Band gaps of crystals that contain gallium: calculated values

Using GPAW 26.7.0 with RPBE, I calculated the band gaps of 11 crystals that contain gallium, and these are the values. Before these calculations, the structures were relaxed with PBE. The mean atomic mass requires no calculation beyond the formula itself.

| crystal | structure | mean atomic mass (u) | band gap (eV) |
|---|---|---|---|
| Hf8Al3Ga | P422 | 131.5 | 0.0 |
| ScGaO3 | Cm | 32.5 | 2.8 |
| AlGaO3 | Cm | 28.9 | 3.1 |
| Ga4In2Sb5P | Pm | 95.7 | 0.0 |
| GaIn5Sb4P2 | Cm | 99.4 | 0.0 |
| ZnAlGa3CdO8 | Cm | 38.7 | 1.2 |
| Nb3Ga2 | P4/mbm | 83.6 | 0.0 |
| GaN | rock salt | 41.9 | 0.5 |
| Al3Ga3AsP5 | P1 | 43.3 | 1.6 |
| YGaSb2 | P3m1 | 100.5 | 0.3 |
| Ga5As2P3 | R3m | 59.1 | 0.9 |

- Broadly, the band gap falls as the mean atomic mass rises across the table, though not in every case.
- One exception is YGaSb2: its mean atomic mass is higher than that of Nb3Ga2 (100.5 u against 83.6 u), yet its band gap is larger (0.3 eV against 0.0 eV).
- For the 3 crystals that contain oxygen, the band gap averages 2.4 eV, while the others average 0.4 eV.